**A table of maximum atomic spin moment, density of states near the Fermi level and degree of spin polarisation near the Fermi level for crystals of space group P-6m2**

For 7 crystals of space group P-6m2 we list here the maximum atomic spin moment, density of states near the Fermi level and degree of spin polarisation near the Fermi level, which were obtained from calculations with rev-vdW-DF2, carried out in VASP. It should be said that the structures were not relaxed in these calculations but had been relaxed beforehand with PBE+D3(BJ). Unlike the other columns, the mean atomic mass requires no calculation of this kind, since it is fixed by the formula alone.

```
crystal    mean atomic mass (u)  max. spin moment of an atom (μB)  DOS within 0.2 eV of the Fermi level (states/eV per atom)  degree of spin polarisation (%)
VMoSe4                    77.13                               0.8                                                      0.306                             28.4
VSeS                      53.99                               0.7                                                      0.583                             23.8
TiReSe4                   91.66                               0.1                                                      0.738                              4.7
VMoS4                     45.86                               0.6                                                      0.361                             31.9
VReSe4                    92.17                               0.2                                                      0.886                             11.8
VCrS4                     38.53                               0.5                                                      0.421                             17.6
VBiAs2Cl2                 80.11                               0.7                                                      0.796                             54.8
```

Of the crystals listed, VMoSe4 has the largest maximum atomic spin moment, 0.8 μB, and TiReSe4 the smallest, at 0.1 μB. The degree of spin polarisation near the Fermi level broadly follows the maximum atomic spin moment, so that crystals whose maximum atomic spin moment is larger tend to have a degree of spin polarisation near the Fermi level that is higher too. Compare VMoSe4 and VBiAs2Cl2. Although the maximum atomic spin moment of VMoSe4 is larger (0.8 μB against 0.7 μB), its degree of spin polarisation near the Fermi level (28.4 %) is lower than the 54.8 % of VBiAs2Cl2.